The table lists the distance to the site's neighbours and change in volume per atom of 15 point defects in crystals that contain bismuth. All values were calculated with PBE+D3(BJ) in the unnamed plane-wave code.

```json
[
  {"crystal": "Bi2Se3", "crystal structure": "R-3m", "defect": "8.33% P", "mean distance to neighbours (Å)": 2.74, "change in volume (%)": -2.3},
  {"crystal": "Bi3SbTe6", "crystal structure": "P1", "defect": "P-doped, cell of 30 atoms", "mean distance to neighbours (Å)": 2.74, "change in volume (%)": -2.6},
  {"crystal": "Bi3Te2S", "crystal structure": "P-3m1", "defect": "P-doped, cell of 36 atoms", "mean distance to neighbours (Å)": 2.77, "change in volume (%)": -0.7},
  {"crystal": "BiSbSe3", "crystal structure": "R3m", "defect": "25% Cd, −0.5% biaxial strain in the (0001) plane", "mean distance to neighbours (Å)": 2.87, "change in volume (%)": -1.7},
  {"crystal": "Bi4Te3", "crystal structure": "R-3m", "defect": "Se-doped, cell of 28 atoms", "mean distance to neighbours (Å)": 2.92, "change in volume (%)": -0.9},
  {"crystal": "BiSbTe2Se", "crystal structure": "R3m", "defect": "As-doped, cell of 35 atoms", "mean distance to neighbours (Å)": 2.96, "change in volume (%)": -0.8},
  {"crystal": "BiI", "crystal structure": "C2/m", "defect": "25% Te", "mean distance to neighbours (Å)": 2.97, "change in volume (%)": -4.7},
  {"crystal": "Bi2Sb4Te9", "crystal structure": "Cm", "defect": "As-doped, cell of 30 atoms", "mean distance to neighbours (Å)": 2.98, "change in volume (%)": -2.0},
  {"crystal": "Bi2Sb2Te5S", "crystal structure": "Pm", "defect": "Cl-doped, cell of 40 atoms", "mean distance to neighbours (Å)": 2.99, "change in volume (%)": 0.6},
  {"crystal": "BiSb3Te5Se", "crystal structure": "R3m", "defect": "Br-doped, cell of 40 atoms", "mean distance to neighbours (Å)": 3.06, "change in volume (%)": 0.9},
  {"crystal": "Bi3SbTe3Se3", "crystal structure": "Cm", "defect": "Pb-doped, cell of 30 atoms", "mean distance to neighbours (Å)": 3.12, "change in volume (%)": -0.4},
  {"crystal": "BiSb3Te6", "crystal structure": "P1", "defect": "Cl-doped, cell of 30 atoms", "mean distance to neighbours (Å)": 3.18, "change in volume (%)": -0.5},
  {"crystal": "MnBi2Te2Se2", "crystal structure": "Cm", "defect": "I-doped, cell of 28 atoms", "mean distance to neighbours (Å)": 3.20, "change in volume (%)": 3.0},
  {"crystal": "Bi8TeSe3", "crystal structure": "P3m1", "defect": "In-doped, cell of 48 atoms", "mean distance to neighbours (Å)": 3.23, "change in volume (%)": -0.3},
  {"crystal": "PdBi2", "crystal structure": "I4/mmm", "defect": "Sn-doped, −1.2% biaxial strain in the (001) plane, cell of 27 atoms", "mean distance to neighbours (Å)": 3.32, "change in volume (%)": -0.6}
]
```

There is a positive tendency. Where the distance to the site's neighbours is larger, the change in volume per atom is mostly larger too. Not every pair fits. For Sn-doped PdBi2 the distance to the site's neighbours is 3.32 Å and the change in volume per atom is -0.6 %. For Br-doped BiSb3Te5Se they are 3.06 Å and 0.9 %. The change in volume per atom of Sn-doped PdBi2 is smaller, although its distance to the site's neighbours is larger. The tendency also fails for BiI with 25% Te compared with P-doped Bi3Te2S. BiI with 25% Te has the larger distance to the site's neighbours (2.97 Å against 2.77 Å). Its change in volume per atom is nevertheless smaller (-4.7 % against -0.7 %).